Using UPET with PET-OMat-S, formation energy and mean nearest-neighbour distance were calculated for 14 crystals of space group Imm2. The table gives the results.

```
crystal     formation energy (eV/atom)  mean nearest-neighbour distance (Å)
TiSnP2N6                        -0.445                               1.7206
Ga2InN3                         -0.304                               1.9986
TiTaVC3                         -0.674                               2.1426
ZrNb2Mo2N5                      -0.820                               2.1600
Hf3MoN4                         -1.390                               2.2200
AlGa4AsP4                       -0.434                               2.3973
TiTaVSi3                        -0.168                               2.4899
FeNi2Pt2                        -0.103                               2.4959
TiTaVGe3                        -0.104                               2.5477
Sn2SeS3                         -0.370                               2.6252
Hg5TeSe2S2                      -0.147                               2.6828
Na5LiS3                         -1.100                               2.7034
MgZnHgTe3                       -0.491                               2.7660
MnPtTe2                         -0.171                               2.7957
```

Between Hf3MoN4 (-1.390 eV/atom) and FeNi2Pt2 (-0.103 eV/atom) lies the whole spread of formation energy in this table. No clear relation between mean nearest-neighbour distance and formation energy shows up in this table. In TiTaVC3 -0.674 eV/atom, TiTaVSi3 -0.168 eV/atom, TiTaVGe3 -0.104 eV/atom, only one element changes, moving down its group, and each step raises the formation energy. Calculations of this kind do not show whether all of these crystals can be made. Some exist only on paper.